Calculations with PBEsol in Quantum ESPRESSO have given us the maximum shift of a host atom and density of states near the Fermi level of 10 point defects in crystals that contain titanium, which are set out in the table below.

| crystal | crystal structure | defect | max. shift of a host atom (Å) | DOS within 0.4 eV of the Fermi level (states/eV per atom) |
|---|---|---|---|---|
| TiN | rock salt | Ti vacancy, cell of 31 atoms | 0.06 | 0.4 |
| ZrHfTi2N4 | Pmmm | Hf vacancy, cell of 31 atoms | 0.12 | 0.4 |
| ZrTi3N4 | Pm-3m | Zr-on-Ti antisite, cell of 32 atoms | 0.06 | 0.4 |
| ZrTiSi4 | F222 | Si vacancy (next to 9 Si, 3 Ti and 2 Zr), cell of 35 atoms | 1.28 | 0.4 |
| Ti2InC | P6_3/mmc | C vacancy, cell of 31 atoms | 0.08 | 0.5 |
| ZrTiNbN3 | Imm2 | Zr-on-Ti antisite, cell of 30 atoms | 0.06 | 0.4 |
| TiSb2 | I4/mcm | Ti interstitial, cell of 25 atoms | 0.65 | 0.6 |
| TiSi | Cmmm | Ti vacancy, cell of 31 atoms | 0.14 | 0.6 |
| Ba2TiNbO6 | P4/mmm | Ti interstitial, cell of 31 atoms | 0.47 | 0.3 |
| TiMo | CsCl type | Ti-on-Mo antisite, cell of 32 atoms | 0.06 | 1.4 |

If we group together the 4 crystals that contain nitrogen, their mean maximum shift of a host atom comes to 0.07 Å, while the other crystals average 0.45 Å. The maximum shift of a host atom and the density of states near the Fermi level do not appear to be connected in any clear way for these crystals.